## Density and volume per atom for crystals that contain arsenic

For 10 crystals that contain arsenic, density and volume per atom were calculated with PBE, using VASP 6.6.1. Mean atomic masses come from the formulas, not from the calculations.

\begin{tabular}{lrrrr}
\hline
crystal & structure & density (g/cm³) & mean atomic mass (u) & volume per atom (Å³) \\
\hline
Ta2AsP & Pmm2 & 11.57 & 117 & 16.8 \\
Co2NiPtAs2 & P-62m & 10.85 & 87 & 13.3 \\
SbAs3 & R-3m & 5.67 & 87 & 25.4 \\
Cu2GeAsP & P4mm & 5.63 & 61 & 18.0 \\
Na2ZnHgAs2 & P-4m2 & 5.58 & 77 & 22.9 \\
AlGa2AsP2 & Imm2 & 3.86 & 51 & 21.7 \\
Mg2AsI & R3m & 3.14 & 63 & 33.1 \\
Al5As4P & I-4m2 & 3.36 & 47 & 23.0 \\
LuYBiAs & R3m & 8.36 & 137 & 27.2 \\
Ga2InAsP2 & P4mm & 5.39 & 65 & 20.1 \\
\hline
\end{tabular}

A higher mean atomic mass is mostly found in crystals whose density is higher. An exception: Cu2GeAsP has a higher density than Ga2InAsP2 (5.63 g/cm³ against 5.39 g/cm³), while its mean atomic mass is lower (61 u against 65 u).

Although the atoms of Ga2InAsP2 are heavier than those of Cu2GeAsP, Ga2InAsP2 is less dense. The reason is volume per atom: 20.1 Å³ for Ga2InAsP2, 18.0 Å³ for Cu2GeAsP. Of all crystals here, Ta2AsP has the highest density and Mg2AsI the lowest.

With PBE, volumes usually come out slightly too large, which makes densities slightly too low.